**Calculated maximum shift of a host atom and defect formation energy of oxygen interstitials**

I computed the maximum shift of a host atom and defect formation energy of 15 oxygen interstitials at the MACE-MPA-0 level with MACE, and the table below summarizes the values.

| crystal | crystal structure | defect | max. shift of a host atom (Å) | defect formation energy (eV) |
|---|---|---|---|---|
| BaPtP | P2_13 | O interstitial, cell of 25 atoms | 0.09 | -2.929 |
| Ti5Ge3 | P6_3/mcm | O interstitial, cell of 33 atoms | 0.10 | -5.188 |
| Hf2Ge | I4/mcm | O interstitial, cell of 25 atoms | 0.12 | -4.433 |
| NbP | WC type | O interstitial, cell of 37 atoms | 0.14 | -0.254 |
| HfIr3 | Cu3Au type | O interstitial, cell of 33 atoms | 0.18 | 0.503 |
| GaInCu2O4 | P-6m2 | O interstitial, cell of 49 atoms | 0.21 | -0.140 |
| Pt6RhIr | P-6m2 | O interstitial, cell of 25 atoms | 0.30 | 1.122 |
| Nb2CO | P-6m2 | O interstitial, cell of 37 atoms | 0.34 | -1.524 |
| TiO2 | P6_222 | O interstitial, cell of 28 atoms | 0.38 | 0.889 |
| GaAl3N4 | R-3m | O interstitial, cell of 33 atoms | 0.69 | 2.032 |
| HfGeO4 | Cmmm | O interstitial, cell of 25 atoms | 0.71 | 1.522 |
| MgCdSn2O6 | R3 | O interstitial, cell of 41 atoms | 0.76 | 1.637 |
| MgZn4O5 | I-4 | O interstitial, cell of 31 atoms | 0.81 | 1.461 |
| AlGaIn2O6 | P-6m2 | O interstitial, cell of 31 atoms | 0.84 | 1.572 |
| MgGa2O4 | spinel | O interstitial, cell of 29 atoms | 0.87 | 1.872 |

The defect formation energy and the maximum shift of a host atom mostly rise together in this table: a higher defect formation energy usually goes with a larger maximum shift of a host atom. For the O interstitial in HfIr3 and the O interstitial in Nb2CO, the trend is reversed: the O interstitial in HfIr3 has the higher defect formation energy of the two (0.503 eV and -1.524 eV), but the maximum shift of a host atom of the O interstitial in HfIr3 (0.18 Å) is smaller than that of the O interstitial in Nb2CO (0.34 Å). In this set, the maximum shift of a host atom is largest for the O interstitial in MgGa2O4 and smallest for the O interstitial in BaPtP. I treat all defects as neutral, and the reference for exchanged atoms is the pure elements.